The following density and volume per atom values were obtained from VASP 6.6.1 calculations with PBE. The set comprised 10 crystals that contain bromine. No calculation was needed for the mean atomic mass, which followed from the formula.

```json
[
  {"crystal": "Li3Br (R32)", "mean atomic mass (u)": 25.2, "density (g/cm³)": 1.35, "volume per atom (Å³)": 30.97},
  {"crystal": "Be3Br2 (R-3c)", "mean atomic mass (u)": 37.4, "density (g/cm³)": 2.70, "volume per atom (Å³)": 22.97},
  {"crystal": "Si3Br (P4/mmm)", "mean atomic mass (u)": 41.0, "density (g/cm³)": 3.74, "volume per atom (Å³)": 18.23},
  {"crystal": "Sb2Br3 (R-3m)", "mean atomic mass (u)": 96.6, "density (g/cm³)": 4.56, "volume per atom (Å³)": 35.18},
  {"crystal": "LiTbBr3 (P4mm)", "mean atomic mass (u)": 81.1, "density (g/cm³)": 4.66, "volume per atom (Å³)": 28.90},
  {"crystal": "ZrSeBr (P6_3/mmc)", "mean atomic mass (u)": 83.4, "density (g/cm³)": 5.67, "volume per atom (Å³)": 24.42},
  {"crystal": "TlBr3 (Pm-3n)", "mean atomic mass (u)": 111.0, "density (g/cm³)": 6.31, "volume per atom (Å³)": 29.20},
  {"crystal": "Ta3Br2 (R-3m)", "mean atomic mass (u)": 140.5, "density (g/cm³)": 10.52, "volume per atom (Å³)": 22.18},
  {"crystal": "Au3Br (P6_3/mmc)", "mean atomic mass (u)": 167.7, "density (g/cm³)": 12.58, "volume per atom (Å³)": 22.14},
  {"crystal": "Pt3Br (I4/mmm)", "mean atomic mass (u)": 166.3, "density (g/cm³)": 16.20, "volume per atom (Å³)": 17.05}
]
```

- A higher density mostly went together with a higher mean atomic mass.
- Against the tendency, LiTbBr3 shows a higher density than Sb2Br3 (4.66 g/cm³ vs. 4.56 g/cm³), while its mean atomic mass is lower (81.1 u vs. 96.6 u).
- The highest density in the table belonged to Pt3Br, at 16.20 g/cm³, and the lowest to Li3Br, at 1.35 g/cm³.